## Gap between filled and empty levels and maximum atomic spin moment in arsenic-doped crystals, calculated values

This entry gives gap between filled and empty levels and maximum atomic spin moment for 15 arsenic-doped crystals. The values come from HSE06@PBE calculations in GPAW. The calculations use structures relaxed beforehand with PBEsol.

<table>
<tr><th>crystal</th><th>crystal structure</th><th>defect</th><th>gap between filled and empty levels (eV)</th><th>max. spin moment of an atom (μB)</th></tr>
<tr><td>Si3GeO8</td><td>P-4</td><td>As-doped, cell of 24 atoms</td><td>2.3</td><td>0.32</td></tr>
<tr><td>KBe2BO3F2</td><td>R32</td><td>As-doped, cell of 36 atoms</td><td>2.0</td><td>0.30</td></tr>
<tr><td>Ta2O5</td><td>Pbam</td><td>As-doped, cell of 28 atoms</td><td>2.0</td><td>0.31</td></tr>
<tr><td>Si2N2O</td><td>Cmc2_1</td><td>As-doped, cell of 30 atoms</td><td>1.9</td><td>0.30</td></tr>
<tr><td>Al2O3</td><td>R-3c</td><td>As-doped, cell of 40 atoms</td><td>1.8</td><td>0.29</td></tr>
<tr><td>SiGeS4</td><td>I-4</td><td>As-doped, cell of 30 atoms</td><td>1.5</td><td>0.29</td></tr>
<tr><td>Mg4ZnO5</td><td>C2/m</td><td>As-doped, cell of 30 atoms</td><td>1.1</td><td>0.27</td></tr>
<tr><td>YTaO4</td><td>P2/c</td><td>As-doped, cell of 24 atoms</td><td>1.1</td><td>0.24</td></tr>
<tr><td>Mg4Te3Se</td><td>P-4m2</td><td>As-doped, cell of 32 atoms</td><td>1.0</td><td>0.21</td></tr>
<tr><td>Al2SeS</td><td>–</td><td>As-doped, sheet, cell of 36 atoms</td><td>1.0</td><td>0.19</td></tr>
<tr><td>MgCdS2</td><td>R3m</td><td>As-doped, cell of 28 atoms</td><td>0.9</td><td>0.21</td></tr>
<tr><td>La3YO6</td><td>P3m1</td><td>As-doped, cell of 30 atoms</td><td>0.8</td><td>0.24</td></tr>
<tr><td>GaInSeS</td><td>–</td><td>As-doped, sheet, cell of 36 atoms</td><td>0.8</td><td>0.19</td></tr>
<tr><td>MgCdSeS</td><td>R3m</td><td>As-doped, cell of 28 atoms</td><td>0.8</td><td>0.23</td></tr>
<tr><td>GaS</td><td>–</td><td>As-doped, sheet, cell of 36 atoms</td><td>0.8</td><td>0.19</td></tr>
</table>

Gap between filled and empty levels and maximum atomic spin moment tend to rise together. Where the gap between filled and empty levels is larger, the maximum atomic spin moment is mostly larger. An example that breaks the trend is As-doped Al2SeS, whose gap between filled and empty levels of 1.0 eV is larger than the 0.8 eV of As-doped La3YO6, but whose maximum atomic spin moment of 0.19 μB is smaller than the 0.24 μB of As-doped La3YO6. The mean gap between filled and empty levels is 1.9 eV over the 3 crystals that contain silicon. Over the others it is 1.2 eV.